For 10 crystals that contain hydrogen, the effective electron mass and band gap were calculated with GLLB-SC. The calculations were done in GPAW 26.7.0. The table shows the results. The structures used here come from an earlier relaxation with r2SCAN+D3(BJ). The calculations did not produce the mean atomic mass. It was worked out from the formula.

```
crystal   structure  electron mass (mₑ)  band gap (eV)  mean atomic mass (u)
ScH4NF4      I4/mcm               0.653         10.624                 13.90
H2O          P4_2nm               0.500          9.815                  6.00
MgH2O2        P-3m1               0.507          8.366                 11.66
CaH2O2        P-3m1               0.556          8.324                 14.82
ScHO2        Cmc2_1               1.805          7.733                 19.49
H2S          P4_2nm               0.841          7.651                 11.36
H2SeO3           P1               1.246          7.145                 21.50
SnH4N2F2       C2/m               0.473          5.370                 20.97
ZnH2O2        P-3m1               0.391          5.011                 19.88
CdH2O2        P-3m1               0.386          3.860                 29.28
```

In most cases, a larger band gap goes with a lower mean atomic mass. Comparing ScH4NF4 and H2S shows an exception. The band gap is larger for ScH4NF4 (10.624 eV) than for H2S (7.651 eV). The mean atomic mass, however, is higher for ScH4NF4 (13.90 u) than for H2S (11.36 u). Of all crystals in the table, ScH4NF4 has the largest band gap, at 10.624 eV. CdH2O2 has the smallest band gap, at 3.860 eV.